**Crystals with the half-Heusler structure that contain gold: mean nearest-neighbour distance, elastic constant C12, density and elastic constant C11**

The table below lists the mean nearest-neighbour distance, elastic constant C12, density and elastic constant C11 of 6 crystals with the half-Heusler structure that contain gold, calculated with r2SCAN in the unnamed code.

```
crystal  mean nearest-neighbour distance (Å)  C12 (GPa)  density (g/cm³)  C11 (GPa)
ScAuGe                                 2.700         89              8.6     146.79
ScAuSn                                 2.799         75              8.9     150.62
AlGaAu                                 2.611         97              8.9     134.42
AlCuAu                                 2.526        114              9.6     127.68
ZnGaAu                                 2.617         93             10.0     104.33
LuAuSn                                 2.859         69             11.3     148.05
```

Of all entries, AlCuAu has the highest elastic constant C12 (114 GPa) and LuAuSn the lowest (69 GPa). If the rows are arranged by increasing mean nearest-neighbour distance, the elastic constant C12 column decreases throughout, with no exception.